Crystals that contain tellurium: calculated minimum direct gap and density

Here I collect 10 crystals that contain tellurium and give their minimum direct gap and density, each calculated with r2SCAN using the unnamed plane-wave code.

| crystal | structure | minimum direct gap (eV) | density (g/cm³) |
|---|---|---|---|
| Cd4Te3Se | P-4m2 | 1.033 | 5.637 |
| Zn2BeTeSe2 | P3m1 | 1.877 | 5.191 |
| Mg5CdTe6 | P31m | 2.726 | 4.062 |
| MoTeS | R3m | 1.460 | 6.361 |
| Mg2Cd3Te5 | I-4m2 | 1.812 | 4.906 |
| MgCd2Te3 | Cmc2_1 | 1.778 | 5.029 |
| GaInAg2Te4 | I-4 | 0.659 | 5.838 |
| LiTaCu2Te4 | P-42m | 1.598 | 5.867 |
| MgHgTeSe | P3m1 | 0.722 | 5.779 |
| Pb4TeS3 | R-3m | 0.799 | 7.659 |

A higher density usually goes with a smaller minimum direct gap here. MoTeS and MgHgTeSe go against this: with 6.361 g/cm³ against 5.779 g/cm³, MoTeS has the higher density, while its minimum direct gap (1.460 eV) is larger than that of MgHgTeSe (0.722 eV). LiTaCu2Te4 and MgHgTeSe have nearly the same density, 5.867 g/cm³ and 5.779 g/cm³, but clearly different minimum direct gaps: 1.598 eV and 0.722 eV.